This table contains 6 crystals with the cubic Laves structure. Their bulk modulus, shear modulus, lattice parameter a and density were computed with r2SCAN+SOC in the unnamed code.

```
crystal  bulk modulus (GPa)  shear modulus (GPa)  a (Å)  density (g/cm³)
ZrZn2                113.63                 59.6   7.34            7.451
HfZn2                122.56                 68.8   7.28           10.654
NbZn2                156.12                 96.5   7.07            8.409
TaZn2                168.97                107.2   7.04           11.878
HfMo2                207.70                 73.5   7.54           11.464
HfW2                 230.36                102.5   7.58           16.633
```

Values of shear modulus extend from 59.6 GPa, calculated for ZrZn2, up to 107.2 GPa, calculated for TaZn2. As a rule, crystals whose density is higher also have a higher shear modulus. The tendency is not followed by HfZn2 and NbZn2. Although the density of HfZn2 is higher (10.654 g/cm³ against 8.409 g/cm³), its shear modulus is lower than that of NbZn2 (68.8 GPa against 96.5 GPa).